The following table holds change in volume per atom and distance to the site's neighbours of 11 vanadium-doped crystals that contain oxygen, as computed with SevenNet-0 in SevenNet.

| crystal | crystal structure | defect | change in volume (%) | mean distance to neighbours (Å) |
|---|---|---|---|---|
| Zr2HfTiO8 | I-4 | V-doped, cell of 48 atoms | 1.63 | 1.8447 |
| Si2N2O | Cmc2_1 | V-doped, cell of 40 atoms | 1.33 | 1.8084 |
| KAlGeO4 | P31c | V-doped, cell of 42 atoms | 0.92 | 1.8037 |
| TiO2 | Pnma | V-doped, cell of 24 atoms | −0.08 | 1.9014 |
| HfTiO4 | I-4m2 | V-doped, cell of 30 atoms | −0.29 | 1.9800 |
| Sr2RuSnO6 | I4/m | V-doped, cell of 40 atoms | −0.75 | 1.9916 |
| WMoO6 | P4mm | V-doped, cell of 32 atoms | −1.16 | 1.8481 |
| MgMoO4 | P2/c | V-doped, cell of 24 atoms | −1.19 | 1.8154 |
| GeSn3O8 | C2/m | V-doped, cell of 48 atoms | −1.22 | 1.9866 |
| Ba2ZrSnO6 | P4/mmm | V-doped, cell of 40 atoms | −1.36 | 2.0100 |
| BaSrZrTiO6 | P4_2/m | V-doped, cell of 40 atoms | −1.66 | 2.0044 |

The table shows the change in volume per atom mostly running against the distance to the site's neighbours: larger distance to the site's neighbours, smaller change in volume per atom. Compare V-doped TiO2 with V-doped MgMoO4: the distance to the site's neighbours of V-doped TiO2 is larger (1.9014 Å against 1.8154 Å), and still its change in volume per atom is larger, at −0.08 % against −1.19 %. Likewise, the comparison of V-doped Zr2HfTiO8 with V-doped KAlGeO4 runs against the tendency. V-doped Zr2HfTiO8 has the larger distance to the site's neighbours, 1.8447 Å compared with 1.8037 Å, but its change in volume per atom of 1.63 % is larger than the 0.92 % we compute for V-doped KAlGeO4. Averaged over the 3 crystals that contain tin, the distance to the site's neighbours is 1.9961 Å, against 1.8758 Å for the rest.